Band gap and volume per atom of crystals of four elements

Listed are 19 crystals of four elements with their band gap and volume per atom, as calculated with r2SCAN in the unnamed plane-wave code.

```
crystal               band gap (eV)  volume per atom (Å³)
ZnAlGaO4 (R3m)                  2.5                 10.27
ZrTiNb2N4 (P4mm)                0.0                 10.82
Sc2TaNbO8 (C2)                  3.8                 10.98
GaIn2BN4 (Pm)                   0.9                 12.04
ZnIn2SnO6 (R3)                  1.9                 12.05
MnFe2Ni6Pt3 (Pmm2)              0.0                 12.35
Ga3As2PO12 (C2)                 4.3                 13.45
Si6GeSnC4 (P1)                  0.0                 13.69
ZrSnPb2O6 (P4mm)                2.8                 14.16
AlGaPN (Pm)                     0.0                 15.33
Ba2LaRuO6 (P-1)                 1.0                 15.69
Ti2FeSe2S2 (C2/m)               0.0                 16.44
Si8GeSnC2 (Cm)                  0.0                 17.56
NaLi2Bi3S6 (C2/m)               1.8                 22.37
InCuSeS (P1)                    0.0                 22.88
GaInAsP (P3m1)                  0.3                 24.24
Si2Sn2Se7S (P1)                 2.0                 29.07
Zn2SnTe2Se (Cm)                 0.4                 30.13
CsRb4Ca2As3 (I4/mmm)            0.3                 36.69
```

The largest volume per atom is found for CsRb4Ca2As3 and the smallest volume per atom for ZnAlGaO4, at 36.69 Å³ and 10.27 Å³. The volume per atom and the band gap show no clear relation in this table. The volume per atom of ZrTiNb2N4 (10.82 Å³) is close to that of Sc2TaNbO8 (10.98 Å³), yet their band gap differs clearly, 0.0 eV against 3.8 eV.